Listed here are the lattice parameter a, shear modulus and bulk modulus of 7 crystals of space group Imm2. All values were obtained from LDA calculations run in the unnamed code.

```
crystal,a (Å),shear modulus (GPa),bulk modulus (GPa)
TaNbN2,2.9126,249.5,367.8
Ta2AsP,3.3275,118.4,213.0
YSc2In2N5,3.2443,119.3,199.1
Si2Ge3C,3.6473,73.6,104.1
Ga2In3As2P3,4.0463,37.5,72.1
ZnCd2Te2Se,4.3169,18.1,52.6
ZnHg2Te3,4.4382,18.0,49.6
```

Ranking by shear modulus gives the same sequence as ranking by lattice parameter a, only reversed, for every crystal in the table. In terms of shear modulus, TaNbN2 comes out on top with 249.5 GPa, and ZnHg2Te3 at the bottom with 18.0 GPa.